### Table of density and volume per atom for crystals that contain germanium

For 11 crystals that contain germanium, we calculated the density and volume per atom with GFN1-xTB in tblite, and the results are listed in the table. One column is not a result of the calculations at all: the mean atomic mass is given by the formula.

<table>
<tr><th>crystal</th><th>density (g/cm³)</th><th>volume per atom (Å³)</th><th>mean atomic mass (u)</th></tr>
<tr><td>SiGe7Sn2 (Cm)</td><td>5.055</td><td>25.4</td><td>77.4</td></tr>
<tr><td>Si2GeN4 (R3m)</td><td>4.640</td><td>9.4</td><td>26.4</td></tr>
<tr><td>Si7GeSn2 (R3m)</td><td>3.499</td><td>24.0</td><td>50.7</td></tr>
<tr><td>Si3Ge5Sn2 (Cm)</td><td>4.582</td><td>24.8</td><td>68.5</td></tr>
<tr><td>SiGe3Sn2 (Cm)</td><td>5.075</td><td>26.4</td><td>80.6</td></tr>
<tr><td>HfSi4GeN8 (P1)</td><td>5.001</td><td>11.3</td><td>34.0</td></tr>
<tr><td>SiGe (C2/c)</td><td>3.620</td><td>23.1</td><td>50.4</td></tr>
<tr><td>ZrSi3Ge3C (P3m1)</td><td>4.026</td><td>20.9</td><td>50.7</td></tr>
<tr><td>SiGe6Sn (R3m)</td><td>4.834</td><td>25.0</td><td>72.8</td></tr>
<tr><td>SiGe3 (P-4m2)</td><td>4.305</td><td>23.7</td><td>61.5</td></tr>
<tr><td>Si4Ge2SnC (Cm)</td><td>3.959</td><td>20.4</td><td>48.5</td></tr>
</table>

A larger volume per atom usually goes with a higher mean atomic mass in this table. This is a tendency, and it has exceptions. Si7GeSn2 and SiGe3 run against this: Si7GeSn2 has the larger volume per atom (24.0 Å³ against 23.7 Å³), yet its mean atomic mass is lower (50.7 u against 61.5 u). Of all the crystals listed, SiGe3Sn2 has the largest volume per atom (26.4 Å³) and Si2GeN4 the smallest (9.4 Å³).